### Maximum zone-centre phonon frequency without LO shift, mean nearest-neighbour distance and minimum optical phonon frequency of crystals of space group Pm

Below are the maximum zone-centre phonon frequency without LO shift, mean nearest-neighbour distance and minimum optical phonon frequency of 9 crystals of space group Pm. The values come from SevenNet-0 calculations done in SevenNet 0.13.0, not from measurement.

```
crystal     max. phonon at Γ, no LO shift (cm⁻¹)  mean nearest-neighbour distance (Å)  min. optical phonon at Γ (cm⁻¹)
In3Ag5O4                                  485.99                               2.1432                               16
YAl2GaO6                                  821.87                               1.8814                             -112
Ni2PdRuSi4                                367.38                               2.3809                               90
AlInAsP                                   370.68                               2.4573                               60
HfCo2NiSi4                                427.48                               2.3652                               85
Mg3Ni4Si3                                 398.65                               2.3877                               86
HfTiSiGe                                  338.77                               2.5773                               89
GdLu4Y3O12                                639.50                               2.2047                              -76
Pt4Si3Ge                                  361.09                               2.4304                              -28
```

In most cases, the crystal with the higher maximum zone-centre phonon frequency without LO shift has the lower minimum optical phonon frequency. Against the tendency, the minimum optical phonon frequency of HfCo2NiSi4 is higher than that of Pt4Si3Ge (85 cm⁻¹ against -28 cm⁻¹), even though HfCo2NiSi4 has the higher maximum zone-centre phonon frequency without LO shift (427.48 cm⁻¹ against 361.09 cm⁻¹). When checking the phonon table, keep in mind that imaginary frequencies are printed with a minus sign. Finding one shows that the structure is not stable in this form.